Calculations with EAM, performed in LAMMPS, provide the Debye temperature and density of the 12 crystals that contain nickel tabulated below.

| crystal | structure | elastic Debye temperature (K) | density (g/cm³) |
|---|---|---|---|
| CoNi3Pd4 | R-3m | 319.41 | 10.387 |
| Al3NiAg | R3m | 339.46 | 5.226 |
| Co3NiPt | P3m1 | 244.69 | 11.239 |
| Co3Ni4Pd | P2/m | 389.58 | 9.295 |
| NiPd3 | C2/c | 298.13 | 11.195 |
| NiCu7 | Fm-3m | 362.65 | 8.882 |
| FeNiPdPt | R3m | 292.61 | 13.207 |
| FeNiPd2 | P2/m | 313.53 | 10.258 |
| TiFeNi3Pt3 | P-4m2 | 279.25 | 13.877 |
| Co6NiPt | Pmm2 | 355.21 | 11.072 |
| Fe2Co3Ni6Pt | Pm | 376.73 | 10.337 |
| Fe6Co2NiPt3 | Amm2 | 268.36 | 12.706 |

The density and the Debye temperature show a broad tendency to run in opposite directions. Crystals with a higher density mostly have a lower Debye temperature. Against this tendency, Co6NiPt has a higher density than FeNiPd2 (11.072 g/cm³ and 10.258 g/cm³) but a higher Debye temperature (355.21 K and 313.53 K). Although the density of FeNiPd2 (10.258 g/cm³) is close to that of Fe2Co3Ni6Pt (10.337 g/cm³), the two differ clearly in Debye temperature, with 313.53 K against 376.73 K. Among the entries, Co3Ni4Pd has the highest Debye temperature, at 389.58 K, and Co3NiPt has the lowest Debye temperature, at 244.69 K.